## The bulk modulus and shear modulus of crystals of four elements

For 11 crystals of four elements, the following table gives the bulk modulus and shear modulus as calculated with MACE-MPA-0+D3(BJ) in MACE.

| crystal | structure | bulk modulus (GPa) | shear modulus (GPa) |
|---|---|---|---|
| Hf2GeN2O3 | Cmc2_1 | 137.0 | 67.09 |
| AlGa3In2N6 | Cm | 153.4 | 82.17 |
| In5SbAs2P2 | R3m | 58.4 | 20.13 |
| K3Na3Sb2O8 | P2 | 59.7 | 20.28 |
| CsLiTa2O6 | Fm-3m | 183.9 | 113.13 |
| Na2BiSbO4 | C2 | 47.9 | 27.39 |
| Al8Te2Se3S3 | P3m1 | 26.0 | 14.40 |
| Al2Ga2Sb3P | Pm | 62.6 | 29.13 |
| ScInCu2O4 | P-31m | 131.7 | 34.01 |
| SbAsTeSe2 | R3m | 42.1 | 17.41 |
| AlFeBi2O6 | R3 | 110.4 | 55.26 |

In most cases, a crystal with a higher bulk modulus also has a higher shear modulus. An exception is In5SbAs2P2: its bulk modulus of 58.4 GPa is higher than that of Na2BiSbO4 (47.9 GPa), while its shear modulus of 20.13 GPa is lower than that of Na2BiSbO4 (27.39 GPa). The mean shear modulus is 22.87 GPa among the 5 crystals that contain antimony and 61.01 GPa among the others. The calculations do not establish that all of these crystals can be made. Several of them exist only in theory.